Calculated mean nearest-neighbour distance and Debye temperature of crystals of two elements

This table holds calculated mean nearest-neighbour distance and Debye temperature for 11 crystals of two elements. The method is r2SCAN, and the program is VASP 6.6.1.

```
crystal   structure  mean nearest-neighbour distance (Å)  elastic Debye temperature (K)
Si3P4         P-43m                                 2.27                         602.13
V2Al         I4/mmm                                 2.57                         600.28
Al3Cu    Cu3Au type                                 2.75                         449.49
AlMo3         Fm-3m                                 2.71                         382.70
MnPt3    Cu3Au type                                 2.77                         315.01
LuS       rock salt                                 2.69                         292.26
CrTe      rock salt                                 2.87                         268.39
TaNb      CsCl type                                 2.86                         259.70
LaIn      CsCl type                                 3.43                         192.21
PtPb      NiAs type                                 2.81                         179.96
CaPb3    Cu3Au type                                 3.48                         149.40
```

Of all entries, CaPb3 has the largest mean nearest-neighbour distance (3.48 Å) and Si3P4 the smallest (2.27 Å). A higher Debye temperature tends to go with a smaller mean nearest-neighbour distance. Compare Al3Cu with LuS. With 449.49 K, Al3Cu has the higher Debye temperature (against 292.26 K), yet its mean nearest-neighbour distance of 2.75 Å is larger than the 2.69 Å of LuS.